For this screening we calculated the band gap, net spin moment per atom and volume per atom of 15 crystals of space group R-3m that contain oxygen using PBEsol as implemented in Quantum ESPRESSO, and the results are collected in the table.

| crystal | band gap (eV) | net moment per atom (μB) | volume per atom (Å³) |
|---|---|---|---|
| Mn3CuO4 | 0.00 | 1.65 | 9.99 |
| Li4NiRu3O8 | 0.00 | 0.37 | 8.98 |
| CuCrO2 | 0.92 | 0.75 | 10.72 |
| Li3PdOs3O8 | 0.00 | 0.21 | 10.21 |
| Sr3Mn2O8 | 0.87 | 0.31 | 13.46 |
| MgMn4O8 | 0.00 | 0.77 | 10.32 |
| CrAuO2 | 0.41 | 0.75 | 11.76 |
| Na2NbMn3O8 | 0.00 | 0.84 | 11.73 |
| Li3PdRu3O8 | 0.00 | 0.20 | 9.97 |
| MgCuO2 | 0.00 | 0.25 | 9.38 |
| CaMn4O8 | 0.00 | 0.77 | 11.61 |
| Na2TaMn3O8 | 0.00 | 0.86 | 11.84 |
| LiCrO2 | 0.88 | 0.75 | 8.69 |
| Li4Fe3CoO8 | 0.00 | 0.86 | 8.64 |
| CaFe4O8 | 0.00 | 0.46 | 11.19 |

The largest volume per atom belongs to Sr3Mn2O8 and the smallest volume per atom to Li4Fe3CoO8, with 13.46 Å³ and 8.64 Å³ respectively. The band gap does not follow the volume per atom in any obvious way here. Averaged over the 5 crystals that contain lithium, the volume per atom is 9.30 Å³. For the others it is 11.20 Å³.